## Calculated defect formation energy and gap between filled and empty levels for point defects in crystals that contain sulfur

The following table covers 15 point defects in crystals that contain sulfur. It shows their calculated defect formation energy and gap between filled and empty levels, obtained with PBEsol in VASP 6.6.1.

| crystal | crystal structure | defect | defect formation energy (eV) | gap between filled and empty levels (eV) |
|---|---|---|---|---|
| Au3PS3 | R3c | S-on-P antisite, cell of 28 atoms | 1.299 | 0.000 |
| Pb5Se2S3 | R-3m | S interstitial, cell of 31 atoms | 1.285 | 0.365 |
| ZnHgSeS | R3m | Zn vacancy (next to 4 S), cell of 47 atoms | 3.063 | 0.000 |
| Mg2Zn3S5 | R3m | Zn-on-Mg antisite (site 2 of 2), cell of 30 atoms | 1.171 | 2.233 |
| AlInS3 | P6_3/mmc | In interstitial, cell of 31 atoms | 2.191 | 0.000 |
| InCuSeS | Pmm2 | In vacancy, cell of 31 atoms | 2.566 | 0.000 |
| W2MoS6 | – | S vacancy (next to 3 W), sheet, cell of 26 atoms | 2.989 | 1.313 |
| NiS | P4_2/mmc | H interstitial, cell of 33 atoms | -0.247 | 0.000 |
| Ni3Pb2S2 | R-3m | Pb vacancy (6-fold site), cell of 27 atoms | 1.692 | 0.000 |
| Cd4Te2SeS | Pmm2 | S vacancy, cell of 31 atoms | 2.561 | 1.082 |
| Cd4Se3S | Cm | Se-on-S antisite, cell of 32 atoms | 0.114 | 0.616 |
| Na6S2ClO8F | Fm-3m | Na interstitial, cell of 37 atoms | 2.468 | 0.000 |
| Sn3Pb3Te2SeS3 | Cm | S vacancy (site 2 of 2), cell of 35 atoms | 2.010 | 0.000 |
| Ge3TeSeS | P3m1 | S-on-Te antisite, cell of 24 atoms | -0.332 | 0.092 |
| InCo3SnS2 | R-3m | Co-on-In antisite, cell of 28 atoms | 2.955 | 0.000 |

The defect formation energy is highest for the Zn vacancy in ZnHgSeS (3.063 eV) and lowest for the S-on-Te antisite in Ge3TeSeS (-0.332 eV). Put the defect formation energy column next to the gap between filled and empty levels column and no pattern appears. In this set there is no clear link between them.

These defect energies are for neutral defects. The atoms that are added or removed are exchanged with the pure elements.